Worked example: maximum shift of a host atom, outward shift of the neighbours and density of states near the Fermi level of point defects in crystals that contain magnesium

Below you will find 7 point defects in crystals that contain magnesium, together with their maximum shift of a host atom, outward shift of the neighbours and density of states near the Fermi level. These numbers were calculated using VASP and LDA.

| crystal | crystal structure | defect | max. shift of a host atom (Å) | mean outward shift of neighbours (Å) | DOS within 0.4 eV of the Fermi level (states/eV per atom) |
|---|---|---|---|---|---|
| SrMg4Ti | P-6m2 | Ti-on-Mg antisite (next to 6 Mg), cell of 36 atoms | 0.094 | -0.1 | 1.04 |
| Mg3Hf3Tl2 | Amm2 | Mg-on-Tl antisite (site 1 of 2), cell of 32 atoms | 0.044 | 0.0 | 0.65 |
| Mg4P2Se | P4/mmm | P-on-Se antisite, cell of 28 atoms | 0.095 | -0.1 | 0.48 |
| Mg2Sn | P-62m | Mg vacancy (next to 6 Mg and 6 Sn), cell of 35 atoms | 0.135 | 0.0 | 0.44 |
| MgCuO2 | I4_1/amd | Cu vacancy, cell of 31 atoms | 0.183 | 0.2 | 0.36 |
| Li4Mg3Cd | R-3m | Mg vacancy (8-fold site), cell of 31 atoms | 0.169 | -0.1 | 0.36 |
| MgB2 | P6/mmm | B vacancy, cell of 23 atoms | 0.312 | 0.3 | 0.20 |

- Of the crystals in the table, the Ti-on-Mg antisite in SrMg4Ti has the highest density of states near the Fermi level, at 1.04 states/eV per atom, and the B vacancy in MgB2 has the lowest, at 0.20 states/eV per atom.
- As a rule, crystals with a larger maximum shift of a host atom have a lower density of states near the Fermi level, though there are exceptions.
- Not every pair follows this. The density of states near the Fermi level of the Ti-on-Mg antisite in SrMg4Ti (1.04 states/eV per atom) is higher than that of the Mg-on-Tl antisite in Mg3Hf3Tl2 (0.65 states/eV per atom), even though the Ti-on-Mg antisite in SrMg4Ti has a larger maximum shift of a host atom, 0.094 Å against 0.044 Å.
- Two crystals can share nearly the same maximum shift of a host atom and still differ in density of states near the Fermi level: the Ti-on-Mg antisite in SrMg4Ti has 0.094 Å and 1.04 states/eV per atom, while the P-on-Se antisite in Mg4P2Se has 0.095 Å and 0.48 states/eV per atom.